For 10 palladium-doped crystals, the distance to the site's neighbours and substitution energy were calculated with r2SCAN+rVV10 using the unnamed plane-wave code, and the results are given below.

| crystal | crystal structure | defect | mean distance to neighbours (Å) | substitution energy (eV) |
|---|---|---|---|---|
| ZnO | zinc blende | Pd-doped, cell of 32 atoms | 2.147 | 4.6 |
| LiNbO3 | R3c | Pd-doped, cell of 70 atoms | 2.304 | 5.4 |
| Sb2S3 | Pnma | Pd-doped, cell of 40 atoms | 2.425 | 1.0 |
| SrCuAs | P6_3/mmc | Pd-doped, cell of 24 atoms | 2.512 | -0.5 |
| SrNi2Ge | P6_3/mmc | Pd-doped, cell of 32 atoms | 2.533 | -0.4 |
| CaRh2 | cubic Laves | Pd-doped, cell of 24 atoms | 2.682 | -0.4 |
| Ru | fcc | Pd-doped, cell of 27 atoms | 2.707 | 0.2 |
| V3Cu2 | I4/mmm | Pd-doped, cell of 25 atoms | 2.726 | -0.7 |
| VPt3 | I4/mmm | Pd-doped, cell of 32 atoms | 2.739 | 0.1 |
| Ti | hcp | Pd-doped, cell of 36 atoms | 2.880 | -0.7 |

Crystals with a larger distance to the site's neighbours mostly have a lower substitution energy. The tendency does not hold for Pd-doped Ru and Pd-doped SrCuAs. Although the distance to the site's neighbours of Pd-doped Ru is larger (2.707 Å against 2.512 Å), its substitution energy is higher (0.2 eV against -0.5 eV).

The defect energies are for neutral defects, with atoms exchanged with the pure elements.